### Calculated shear modulus, Poisson's ratio and Drude plasma energy for crystals of two elements

For 8 crystals of two elements the table gives shear modulus, Poisson's ratio and Drude plasma energy, each value calculated at the PBEsol level with VASP.

```
crystal   structure  shear modulus (GPa)  Poisson's ratio  Drude plasma energy (eV)
NbB            Cmcm                  213           0.1961                      4.92
YB2          P6/mmm                  161           0.1448                      5.28
CuRh         P4/mmm                   65           0.3655                      6.81
Cu2Ru          Immm                   65           0.3614                      6.35
RhBi      NiAs type                   48           0.3380                      6.28
Y2C            R-3m                   27           0.3091                      2.62
LaPt           Cmcm                   24           0.3818                      5.33
AlPb3    Cu3Au type                    9           0.4108                      8.60
```

Of all the crystals here, the shear modulus is highest for NbB (213 GPa) and lowest for AlPb3 (9 GPa). On the whole, the higher the Poisson's ratio, the lower the shear modulus, as a rule rather than without fail. Compare CuRh with Y2C. The Poisson's ratio is higher for CuRh (0.3655 against 0.3091), but the shear modulus of CuRh is higher (65 GPa against 27 GPa).